# Formation energy, mean nearest-neighbour distance and density across crystals that contain tin

Below, 10 crystals that contain tin are compared by their formation energy, mean nearest-neighbour distance and density. Every entry is a calculated result, obtained with WC in GPAW.

| crystal | structure | formation energy (eV/atom) | mean nearest-neighbour distance (Å) | density (g/cm³) |
|---|---|---|---|---|
| Sn3N4 | I-43d | 0.2332 | 2.0546 | 6.704 |
| SiGeSn2 | P3m1 | 0.0856 | 2.5207 | 5.078 |
| GeSn | wurtzite | 0.0389 | 2.6408 | 5.582 |
| InAuSn2 | P-6m2 | -0.0839 | 2.8942 | 8.972 |
| LiInSn | half-Heusler | -0.1454 | 2.7935 | 5.949 |
| SnPbTe2 | P4/mmm | -0.3228 | 3.1799 | 7.499 |
| PdSnBr6 | R-3 | -0.5568 | 2.5799 | 5.252 |
| GeSnO4 | P-4m2 | -1.4715 | 1.9262 | 6.666 |
| SnO2 | I4_1/amd | -1.6750 | 2.0598 | 6.098 |
| CaSnO3 | cubic perovskite | -2.1703 | 2.1737 | 5.306 |

No clear trend connects the mean nearest-neighbour distance with the formation energy here. The mean nearest-neighbour distance ranges from 1.9262 Å for GeSnO4 to 3.1799 Å for SnPbTe2. Sn3N4 and SnO2 have nearly the same mean nearest-neighbour distance, at 2.0546 Å and 2.0598 Å. Their formation energies, however, differ clearly: 0.2332 eV/atom and -1.6750 eV/atom.